The formation energy, shear modulus and lattice parameter a of 9 crystals of space group Fm-3m that contain oxygen were calculated with SevenNet-0 in SevenNet and are listed below.

```json
[
  {"crystal": "In6IrSi2O8", "formation energy (eV/atom)": -1.6235, "shear modulus (GPa)": 21.94, "a (Å)": 10.2100},
  {"crystal": "Ba2NbSnO6", "formation energy (eV/atom)": -2.5028, "shear modulus (GPa)": 65.43, "a (Å)": 8.4310},
  {"crystal": "Ba2ZrTaO6", "formation energy (eV/atom)": -3.0913, "shear modulus (GPa)": 73.06, "a (Å)": 8.3913},
  {"crystal": "Ba2HfTaO6", "formation energy (eV/atom)": -3.1431, "shear modulus (GPa)": 73.47, "a (Å)": 8.3416},
  {"crystal": "Ba2TiTaO6", "formation energy (eV/atom)": -3.0692, "shear modulus (GPa)": 79.65, "a (Å)": 8.1867},
  {"crystal": "Ba2LiRuO6", "formation energy (eV/atom)": -1.9084, "shear modulus (GPa)": 39.43, "a (Å)": 8.1579},
  {"crystal": "BaSrRu2O6", "formation energy (eV/atom)": -1.7577, "shear modulus (GPa)": 52.90, "a (Å)": 8.0502},
  {"crystal": "CaTi2SnO6", "formation energy (eV/atom)": -2.6690, "shear modulus (GPa)": 88.19, "a (Å)": 7.8407},
  {"crystal": "Ca2TaAlO6", "formation energy (eV/atom)": -3.0607, "shear modulus (GPa)": 96.29, "a (Å)": 7.7403}
]
```

Shear modulus and formation energy mostly run opposite: a higher shear modulus usually means a lower formation energy. An exception: the shear modulus of CaTi2SnO6 is higher than that of Ba2ZrTaO6 (88.19 GPa against 73.06 GPa), but its formation energy is higher (-2.6690 eV/atom against -3.0913 eV/atom).

A further counterexample is Ca2TaAlO6 compared with Ba2HfTaO6. Its shear modulus is higher (96.29 GPa against 73.47 GPa), and its formation energy is nevertheless higher (-3.0607 eV/atom against -3.1431 eV/atom). Ca2TaAlO6 has the highest shear modulus in the table, 96.29 GPa, and In6IrSi2O8 the lowest, 21.94 GPa. These calculations do not show whether all of these crystals can be made. Some of them exist only on paper.